Here we look at 11 films that contain germanium. Their electron affinity and ionisation energy were calculated in VASP with HSE06, and the table below shows the results. The crystal structures used here had been relaxed beforehand with PBE.

| crystal | crystal structure | film | electron affinity (eV) | ionisation energy (eV) |
|---|---|---|---|---|
| Mg6SiGeSn(100) | Imm2 | 9.2 Å | 3.143 | 4.019 |
| GeSnSb2Te5(010) | Cm | 12.4 Å | 4.008 | 4.805 |
| SiGe3(11-20) | P3m1 | 10.0 Å, H-capped | 3.185 | 4.948 |
| Si4GeSn(010) | Imm2 | 6.1 Å, H-capped | 3.209 | 5.014 |
| SiGe2(100) | Pmn2_1 | 4.0 Å, H-capped | 2.607 | 5.483 |
| ZnGeP2(110) | I-42d | 9.7 Å | 4.396 | 5.802 |
| GeSe2(110) | I-42d | 10.7 Å | 4.472 | 6.811 |
| Ge4F(0001) | – | 13 Å, H-capped, F at the surface | 6.707 | 7.411 |
| SiGeN2O(010) | Cm | 9.0 Å | 4.247 | 7.451 |
| Ge2N2O(110) | Imm2 | 11.8 Å | 4.720 | 7.698 |
| TiGeO4(010) | Cmmm | 16.3 Å | 6.182 | 8.751 |

There is a general tendency in the table for the ionisation energy to increase as the electron affinity increases. Not every pair follows the trend. Compare GeSnSb2Te5(010) and SiGe2(100): the electron affinity is 4.008 eV for GeSnSb2Te5(010) and 2.607 eV for SiGe2(100), while the ionisation energy is 4.805 eV and 5.483 eV, so here the ionisation energy is lower for the crystal whose electron affinity is larger. Of all the crystals here, Ge4F(0001) has the largest electron affinity (6.707 eV), while SiGe2(100) has the smallest (2.607 eV). The 5 crystals that contain silicon have a mean electron affinity of 3.278 eV, while the others average 5.081 eV.